# Results for crystals that contain zirconium: Poisson's ratio, Debye temperature and shear modulus

The following table holds 14 crystals that contain zirconium together with their Poisson's ratio, Debye temperature and shear modulus, all calculated by me with LDA in CP2K.

```
crystal        structure  Poisson's ratio  elastic Debye temperature (K)  shear modulus (GPa)
ZrGeO4              Cmmm             0.29                         657.25               111.59
ZrO2            fluorite             0.31                         654.57               120.15
ZrTiAl6             I4mm             0.18                         631.91                92.57
ZrSiS             P4/nmm             0.22                         584.54               104.32
ZrSi                Pnma             0.23                         539.79               103.33
ZrGeO4             I-4m2             0.36                         484.54                57.36
ZrCoAs      half-Heusler             0.28                         453.71                93.30
ZrS            rock salt             0.31                         443.33                70.92
ZrNi3         Cu3Au type             0.34                         423.98                77.54
ZrTiCo2Sb2         P-4m2             0.28                         413.04                83.54
ZrSi           rock salt             0.32                         397.53                53.18
ZrZn3         Cu3Au type             0.30                         358.22                55.45
ZrSiTe            P4/nmm             0.19                         327.96                49.51
ZrSe2             P2_1/c             0.26                         260.75                30.43
```

Crystals with a higher Debye temperature mostly have a higher shear modulus as well. I note an exception in ZrGeO4 (I-4m2) and ZrTiCo2Sb2: ZrGeO4 (I-4m2) has the higher Debye temperature (484.54 K, against 413.04 K for ZrTiCo2Sb2), while its shear modulus of 57.36 GPa is lower than the 83.54 GPa of ZrTiCo2Sb2.

In this table ZrGeO4 (Cmmm) has the highest Debye temperature, 657.25 K, and ZrSe2 the lowest, 260.75 K. Of the crystals in the table, 3 contain oxygen. Their mean Debye temperature is 598.79 K, against 439.52 K for the remaining ones.